Calculated formation energy, maximum zone-centre phonon frequency without LO shift, elastic constant C12 and elastic constant C11, crystals of space group I4/mmm

The table below lists the formation energy, maximum zone-centre phonon frequency without LO shift, elastic constant C12 and elastic constant C11 of 12 crystals of space group I4/mmm, all calculated with SevenNet-0 in SevenNet.

\begin{tabular}{lrrrr}
\hline
crystal & formation energy (eV/atom) & max. phonon at Γ, no LO shift (cm⁻¹) & C12 (GPa) & C11 (GPa) \\
\hline
Ta2CuIr & -0.1869 & 197.91 & 155.0 & 212.7 \\
Ti3Cu2 & -0.1252 & 225.63 & 145.8 & 141.7 \\
Sr4Sb2O & -1.5866 & 281.87 & 24.1 & 75.5 \\
Mg5SeS4 & -1.3684 & 295.98 & 37.4 & 119.8 \\
Al6CoNi2 & -0.4918 & 310.33 & 106.6 & 186.7 \\
Co2IrSi6 & -0.4712 & 377.59 & 140.6 & 174.4 \\
Co2PtSi6 & -0.4688 & 386.32 & 110.5 & 165.0 \\
Gd2CuS4 & -1.3644 & 438.16 & 52.5 & 169.4 \\
Mg5Cu2O7 & -2.0621 & 510.53 & 81.7 & 253.6 \\
Na2Li2I2O & -1.4083 & 552.06 & 7.8 & 44.0 \\
Zr4CrC2N3 & -1.0864 & 659.05 & 173.2 & 347.6 \\
Ba3Sc2O5F2 & -3.3802 & 672.25 & 52.5 & 138.0 \\
\hline
\end{tabular}

The table showed a tendency for the formation energy to be higher in crystals whose elastic constant C12 was higher. One case ran the other way: Mg5Cu2O7, with the higher elastic constant C12 (81.7 GPa against 37.4 GPa for Mg5SeS4), had a formation energy of -2.0621 eV/atom, lower than the -1.3684 eV/atom of Mg5SeS4. The highest formation energy in the table was found for Ti3Cu2, at -0.1252 eV/atom. The lowest formation energy was that of Ba3Sc2O5F2, at -3.3802 eV/atom. For the 4 crystals that contain oxygen, the mean formation energy came to -2.1093 eV/atom. For the remaining crystals it came to -0.6954 eV/atom.